## Crystals that contain tellurium: calculated c-axis lattice thermal conductivity at 300 K and mean nearest-neighbour distance

We report the c-axis lattice thermal conductivity at 300 K and mean nearest-neighbour distance of 16 crystals that contain tellurium. All values were obtained from PET-MAD-S 1.6+D3(BJ) calculations performed with UPET 0.3.1.

```
crystal      structure  c-axis lattice thermal conductivity at 300 K (W/(m K))  mean nearest-neighbour distance (Å)
SbTeI             P3m1                                                     0.8                               3.0524
MgTe          wurtzite                                                    14.4                               2.7819
MgCdTe2           P3m1                                                     4.7                               2.7898
BeTe              R-3m                                                     2.9                               2.4588
Cd3Te2Se         I-4m2                                                     3.0                               2.7419
Cd3Te2S          I-4m2                                                     2.5                               2.6929
MgTe              R-3m                                                     1.7                               2.7807
WTeS               R3m                                                     1.8                               2.5197
MgTe          P4_2/mnm                                                     6.4                               2.7638
BeTe             P-3m1                                                     2.4                               2.4595
BiTeCl          P6_3mc                                                     0.8                               2.9897
BiTeI             P3m1                                                     0.7                               3.1164
ZnCd4Te3Se2        R3m                                                     2.6                               2.6542
MgCd4Te3Se2        R3m                                                     2.6                               2.6941
MgTe         NiAs type                                                     5.0                               2.9512
Mg3Te2S          I-4m2                                                     7.7                               2.6276
```

The highest c-axis lattice thermal conductivity at 300 K in the table, 14.4 W/(m K), belongs to MgTe (wurtzite), and the lowest, 0.7 W/(m K), to BiTeI. No consistent trend connects the mean nearest-neighbour distance with the c-axis lattice thermal conductivity at 300 K in the present data.

Although MgTe (wurtzite) and MgTe (R-3m) have nearly the same mean nearest-neighbour distance (2.7819 Å and 2.7807 Å), their c-axis lattice thermal conductivity at 300 K differs clearly, at 14.4 W/(m K) and 1.7 W/(m K). Crystals that contain magnesium, 7 in number, show a mean c-axis lattice thermal conductivity at 300 K of 6.1 W/(m K), whereas the others show a mean of 1.9 W/(m K).